Computed shear modulus and longitudinal speed of sound for crystals of two elements

This table covers 12 crystals of two elements. For each crystal it gives the shear modulus and longitudinal speed of sound. The values come from calculations with SevenNet-l3i5 in SevenNet 0.13.0.

| crystal | shear modulus (GPa) | longitudinal speed of sound (km/s) |
|---|---|---|
| GePb (wurtzite) | 4.13 | 2.4 |
| Ag8Sn (I4/mmm) | 14.19 | 3.2 |
| GdAs (rock salt) | 36.24 | 4.0 |
| CdS (zinc blende) | 15.32 | 4.0 |
| Ta3S4 (P6_3/m) | 49.08 | 4.4 |
| MnPt (P4/mmm) | 49.99 | 4.4 |
| LuN (rock salt) | 126.80 | 5.5 |
| CuRu3 (P4/mmm) | 89.15 | 6.0 |
| NiF2 (rutile) | 40.04 | 6.1 |
| MoP2 (Cmc2_1) | 61.68 | 6.5 |
| NbP (I4_1md) | 100.53 | 7.2 |
| Fe4N (Pm-3m) | 54.90 | 8.9 |

The longitudinal speed of sound ranges from 2.4 km/s for GePb to 8.9 km/s for Fe4N. As a rule, a higher shear modulus goes with a higher longitudinal speed of sound in this table. The tendency does not hold for LuN and Fe4N. The shear modulus of LuN is 126.80 GPa, that of Fe4N is 54.90 GPa. The longitudinal speed of sound of LuN is 5.5 km/s, that of Fe4N is 8.9 km/s, so it is lower for LuN.